Each of the 6 crystals that contain cadmium below appears with its birefringence, density and refractive index, computed with r2SCAN in the unnamed plane-wave code.

| crystal | structure | birefringence, extraordinary less ordinary index | density (g/cm³) | long-wavelength refractive index |
|---|---|---|---|---|
| Mg4CdSe2S3 | R3m | −0.002 | 3.129 | 2.067 |
| CdS | zinc blende | 0.000 | 4.725 | 2.344 |
| CdTiO3 | R3c | −0.161 | 6.117 | 2.382 |
| Al2CdSe4 | I-4 | −0.022 | 4.389 | 2.351 |
| MgCd3S4 | I-42m | −0.003 | 4.122 | 2.223 |
| Y2CdS4 | spinel | 0.000 | 3.905 | 2.350 |

On the whole, the refractive index follows the density, with a higher density usually accompanied by a higher refractive index. One case against the tendency: CdS, with a higher density than Al2CdSe4 (4.725 g/cm³ against 4.389 g/cm³), has a refractive index of 2.344, which is lower than the 2.351 of Al2CdSe4. For density, the extremes are CdTiO3 with 6.117 g/cm³ and Mg4CdSe2S3 with 3.129 g/cm³.